**Elastic constant C13, longitudinal speed of sound and mean nearest-neighbour distance of crystals of space group P-4m2**

Using VASP with PBEsol, we computed the elastic constant C13, longitudinal speed of sound and mean nearest-neighbour distance of 8 crystals of space group P-4m2. The table gives the values. The mean atomic mass needed no calculation beyond the formula.

```
crystal      C13 (GPa)  longitudinal speed of sound (km/s)  mean atomic mass (u)  mean nearest-neighbour distance (Å)
AgInTe2             39                               3.233                   119                                 2.76
TlCuTe2             39                               3.087                   131                                 2.64
Cd2TeSe             40                               3.381                   108                                 2.70
Hg4Se3S             48                               3.032                   134                                 2.62
TlCuSe2             49                               3.402                   106                                 2.47
Al3CuAs2Te2         51                               4.806                    69                                 2.50
Lu2O3               58                               4.563                    80                                 2.21
TlCuS2              58                               3.905                    83                                 2.36
```

The elastic constant C13 fell steadily along TlCuS2 58 GPa, TlCuSe2 49 GPa, TlCuTe2 39 GPa, a series in which one element was replaced by the next one down its group. Crystals with a larger mean nearest-neighbour distance mostly had a lower elastic constant C13, though not in every case. Cd2TeSe and TlCuTe2 went against the tendency. The mean nearest-neighbour distance was larger for Cd2TeSe (2.70 Å) than for TlCuTe2 (2.64 Å), while the elastic constant C13 of Cd2TeSe (40 GPa) was higher than that of TlCuTe2 (39 GPa).